## Single layers compared by electron affinity, energy above the bulk and effective electron mass

Computed with r2SCAN+D3(BJ) (GPAW): electron affinity, energy above the bulk and effective electron mass for 8 single layers.

```
crystal	electron affinity (eV)	energy above the bulk (J/m²)	electron mass (mₑ)
ZrS2	5.2	0.33	0.52
WMo3S8	4.3	0.44	0.41
W2Se3S	3.7	0.45	0.34
Ge2CO2	5.6	0.45	0.34
WMoS4	4.2	0.44	0.39
SiP2	4.2	0.32	0.26
Zr2HfSe6	5.1	0.34	0.40
GeSn2Se6	5.5	0.30	0.33
```

Mean energy above the bulk: 0.44 J/m² for the 3 crystals that contain tungsten, 0.35 J/m² for the others. There is no clear relation between the electron affinity and the energy above the bulk in this table.